Below are the effective hole mass, formation energy and effective electron mass of 13 crystals that contain cadmium, each obtained from an r2SCAN+rVV10 calculation in the unnamed code.

| crystal | structure | hole mass (mₑ) | formation energy (eV/atom) | electron mass (mₑ) |
|---|---|---|---|---|
| Be3CdO4 | I-42m | 2.2 | -2.355 | 0.39 |
| Mg5CdPb6O12 | I4mm | 1.4 | -1.710 | 0.43 |
| MgZnCd2O4 | Amm2 | 0.5 | -1.690 | 0.20 |
| MgZnCd2S2O2 | Amm2 | 0.5 | -1.377 | 0.20 |
| CdGePb2O4 | I4mm | 2.3 | -1.084 | 1.66 |
| CdPbO2 | P4mm | 1.0 | -1.055 | 0.35 |
| HfCdN2 | P3m1 | 0.4 | -1.021 | 0.23 |
| Mg2Zn3CdSe5S | P3m1 | 0.5 | -1.012 | 0.18 |
| Mg2Cd4Se5S | P3m1 | 0.4 | -0.981 | 0.16 |
| Mg2ZnCd3Se5S | P3m1 | 0.4 | -0.975 | 0.17 |
| MgZn3Cd2Se3S3 | P31m | 0.4 | -0.925 | 0.17 |
| ZnCd2S3 | Imm2 | 0.4 | -0.892 | 0.16 |
| Mg2CdHg2Te5 | C222_1 | 0.2 | -0.566 | 0.10 |

- Range of the effective electron mass: from 0.10 mₑ for Mg2CdHg2Te5 to 1.66 mₑ for CdGePb2O4.
- A larger effective hole mass mostly goes with a larger effective electron mass in this table.
- Mg2Zn3CdSe5S has a larger effective hole mass than HfCdN2 (0.5 mₑ against 0.4 mₑ). Its effective electron mass is nevertheless smaller: 0.18 mₑ against 0.23 mₑ.
- Averaged over the 3 crystals that contain lead, the effective electron mass is 0.81 mₑ. Averaged over the others, it is 0.20 mₑ.